The table lists the effective electron mass and band gap of 12 crystals of four elements, calculated with LDA in CP2K. Structural relaxation was performed with PBEsol before the property calculations.

```
crystal      structure  electron mass (mₑ)  band gap (eV)
Al4AsP3O16         I-4                0.85            4.9
YSc2AlO6         P-6m2                0.61            3.3
Sc2AlInO6        P-6m2                0.57            2.4
Mg2SiSnN4          I-4                0.28            2.4
Sc3GaIn2N6          Cm                0.33            2.0
TiSnPb2O6         Pmm2                0.57            1.9
Si9GePb2C12       P3m1                0.54            1.8
Al2GaInP4           Cm                0.33            1.4
Al3GaAsP3          R3m                0.34            1.4
ScAlIn2N4         P3m1                0.18            1.0
Cs2AgSbCl6       Fm-3m                0.34            1.0
ZrTiMn2O6           R3                3.26            0.4
```

Among the listed crystals, effective electron mass is largest for ZrTiMn2O6 (3.26 mₑ) and smallest for ScAlIn2N4 (0.18 mₑ). Band gap and effective electron mass show no systematic correlation here. Mean effective electron mass: 1.17 mₑ for the 5 crystals that contain oxygen, 0.33 mₑ for the rest.